## Films with (11-20) faces compared by mean nearest-neighbour distance, surface energy, electron affinity and band gap

Below are the mean nearest-neighbour distance, surface energy, electron affinity and band gap of 17 films with (11-20) faces. All values come from PBEsol calculations run in Quantum ESPRESSO 7.5.

| crystal | crystal structure | film | mean nearest-neighbour distance (Å) | surface energy (J/m²) | electron affinity (eV) | band gap (eV) |
|---|---|---|---|---|---|---|
| CsKBr2(11-20) | P-3m1 | 7.1 Å | 3.2231 | 0.19 | 1.6 | 3.9 |
| YAlN2(11-20) | P3m1 | 8.6 Å | 1.9797 | 0.89 | 2.1 | 1.8 |
| La2ScAlO6(11-20) | R-3 | 8.3 Å | 1.9968 | 1.17 | 2.3 | 3.6 |
| LiAlO2(11-20) | R-3m | 7.0 Å | 1.8694 | 2.23 | 2.4 | 3.3 |
| MgSiN2(11-20) | R-3m | 5.7 Å | 1.8402 | 1.99 | 2.5 | 2.2 |
| YAl2InN4(11-20) | R3m | 7.8 Å | 2.0431 | 1.76 | 3.2 | 0.8 |
| ZnCdSe2(11-20) | R3m | 4.1 Å | 2.4215 | 0.28 | 3.7 | 2.1 |
| MgCdSe2(11-20) | R3m | 6.4 Å | 2.5451 | 0.45 | 3.9 | 2.0 |
| AlGa2N3(11-20) | P3m1 | 6.3 Å | 1.8579 | 2.07 | 3.9 | 1.9 |
| GaP(11-20) | wurtzite | 9.6 Å | 2.3279 | 0.78 | 4.0 | 1.5 |
| Ge5Te2Se2S(11-20) | R3m | 4.0 Å | 2.5703 | 0.26 | 4.0 | 0.8 |
| B2PN(11-20) | P3m1 | 8.6 Å | 1.6269 | 0.07 | 4.0 | 0.7 |
| AlP(11-20) | wurtzite | 9.7 Å | 2.3346 | 0.91 | 4.0 | 1.8 |
| Cd2TeSe(11-20) | R3m | 8.9 Å | 2.6435 | 0.26 | 4.2 | 1.3 |
| ZnCd3Se4(11-20) | P3m1 | 10.5 Å | 2.5295 | 0.28 | 4.3 | 1.4 |
| BiP(11-20) | R3m | 6.1 Å | 2.5886 | 0.64 | 4.3 | 0.3 |
| Al3In2As3P2(11-20) | R3m | 6.1 Å | 2.4205 | 0.76 | 4.9 | 0.4 |

Of all the crystals listed, Al3In2As3P2(11-20) has the largest electron affinity at 4.9 eV, while CsKBr2(11-20) has the smallest at 1.6 eV. On the whole, the band gap goes down as the electron affinity goes up: where the electron affinity is larger, the band gap is mostly smaller.

For AlP(11-20) against YAl2InN4(11-20) it works the other way: the larger electron affinity belongs to AlP(11-20) (4.0 eV against 3.2 eV), but the band gap of AlP(11-20) is larger (1.8 eV against 0.8 eV). Likewise, ZnCd3Se4(11-20) has a larger electron affinity than B2PN(11-20) (4.3 eV vs. 4.0 eV) but a band gap that is larger (1.4 eV vs. 0.7 eV). The mean electron affinity is 4.2 eV for the group of 5 crystals that contain phosphorus, against 3.2 eV outside that group.